The table lists mean nearest-neighbour distance and surface energy for 8 films with (100) faces. All values were calculated with PET-MAD-S 1.6 in UPET.

| crystal | crystal structure | film | mean nearest-neighbour distance (Å) | surface energy (J/m²) |
|---|---|---|---|---|
| SnSb(100) | P4/mmm | 9.3 Å | 3.00 | 0.378 |
| In5Sb3P2(100) | Imm2 | 8.9 Å | 2.62 | 0.500 |
| AlGa2As3(100) | I-4m2 | 4.1 Å | 2.40 | 0.598 |
| Rb2PtS2(100) | Immm | 3.7 Å | 2.61 | 0.667 |
| AlGa2P2N(100) | Imm2 | 3.6 Å | 2.06 | 0.720 |
| Al2InP3(100) | Imm2 | 4.0 Å | 2.33 | 0.723 |
| TaPO5(100) | P4/nmm | 12.9 Å | 1.61 | 1.427 |
| ZrTiSi3Ge(100) | C2 | 8.6 Å | 2.52 | 1.464 |

A higher surface energy mostly goes with a smaller mean nearest-neighbour distance. ZrTiSi3Ge(100) does not follow this. Its surface energy is higher than that of AlGa2P2N(100), 1.464 J/m² against 0.720 J/m². Yet its mean nearest-neighbour distance is larger: 2.52 Å against 2.06 Å. SnSb(100) has the largest mean nearest-neighbour distance in the table, 3.00 Å. The smallest mean nearest-neighbour distance belongs to TaPO5(100), with 1.61 Å.